Results for crystals of space group I-4m2: mean nearest-neighbour distance and density

For 18 crystals of space group I-4m2, the table reports the mean nearest-neighbour distance and density as calculated with PET-MAD-S 1.6 in UPET. The formula gives the mean atomic mass directly. It is not an outcome of the calculations.

```json
[
  {"crystal": "Na2AlIn", "mean atomic mass (u)": 46.9, "mean nearest-neighbour distance (Å)": 3.08, "density (g/cm³)": 3.46},
  {"crystal": "HfTiSi2S8", "mean atomic mass (u)": 44.9, "mean nearest-neighbour distance (Å)": 2.20, "density (g/cm³)": 3.67},
  {"crystal": "Al3Sb2P", "mean atomic mass (u)": 59.2, "mean nearest-neighbour distance (Å)": 2.55, "density (g/cm³)": 3.75},
  {"crystal": "RbCd2AsS", "mean atomic mass (u)": 83.5, "mean nearest-neighbour distance (Å)": 2.67, "density (g/cm³)": 4.36},
  {"crystal": "LaYV2O8", "mean atomic mass (u)": 38.1, "mean nearest-neighbour distance (Å)": 1.82, "density (g/cm³)": 4.44},
  {"crystal": "Al2Ga3As5", "mean atomic mass (u)": 63.8, "mean nearest-neighbour distance (Å)": 2.46, "density (g/cm³)": 4.63},
  {"crystal": "Ga3P2N", "mean atomic mass (u)": 47.5, "mean nearest-neighbour distance (Å)": 2.19, "density (g/cm³)": 4.66},
  {"crystal": "YSc2AlN4", "mean atomic mass (u)": 32.7, "mean nearest-neighbour distance (Å)": 2.16, "density (g/cm³)": 4.68},
  {"crystal": "ZnCd2SeS2", "mean atomic mass (u)": 72.2, "mean nearest-neighbour distance (Å)": 2.47, "density (g/cm³)": 4.93},
  {"crystal": "MgCd4Se5", "mean atomic mass (u)": 86.9, "mean nearest-neighbour distance (Å)": 2.63, "density (g/cm³)": 5.10},
  {"crystal": "Al3Ga5N8", "mean atomic mass (u)": 33.9, "mean nearest-neighbour distance (Å)": 1.91, "density (g/cm³)": 5.10},
  {"crystal": "ZnCd4Se5", "mean atomic mass (u)": 91.0, "mean nearest-neighbour distance (Å)": 2.60, "density (g/cm³)": 5.49},
  {"crystal": "Ga2InSb3", "mean atomic mass (u)": 103.3, "mean nearest-neighbour distance (Å)": 2.70, "density (g/cm³)": 5.55},
  {"crystal": "InB2Sb2As", "mean atomic mass (u)": 75.8, "mean nearest-neighbour distance (Å)": 2.35, "density (g/cm³)": 5.73},
  {"crystal": "Mg2CdHg2Te5", "mean atomic mass (u)": 120.0, "mean nearest-neighbour distance (Å)": 2.82, "density (g/cm³)": 5.74},
  {"crystal": "CdPb4Se5", "mean atomic mass (u)": 133.6, "mean nearest-neighbour distance (Å)": 2.87, "density (g/cm³)": 5.97},
  {"crystal": "In2CdSe4", "mean atomic mass (u)": 94.0, "mean nearest-neighbour distance (Å)": 2.66, "density (g/cm³)": 6.19},
  {"crystal": "Hg5TeSe4", "mean atomic mass (u)": 144.6, "mean nearest-neighbour distance (Å)": 2.71, "density (g/cm³)": 7.77}
]
```

The mean nearest-neighbour distance and the mean atomic mass mostly rise together: a larger mean nearest-neighbour distance usually comes with a higher mean atomic mass. Compared with ZnCd4Se5, Na2AlIn has a larger mean nearest-neighbour distance (3.08 Å against 2.60 Å) and still a mean atomic mass that is lower (46.9 u against 91.0 u).

Compare In2CdSe4 and Hg5TeSe4. Their mean nearest-neighbour distances almost agree, 2.66 Å against 2.71 Å, but their mean atomic masses differ clearly, 94.0 u against 144.6 u. Na2AlIn shows the largest mean nearest-neighbour distance in the table, at 3.08 Å, while LaYV2O8 shows the smallest mean nearest-neighbour distance, at 1.82 Å.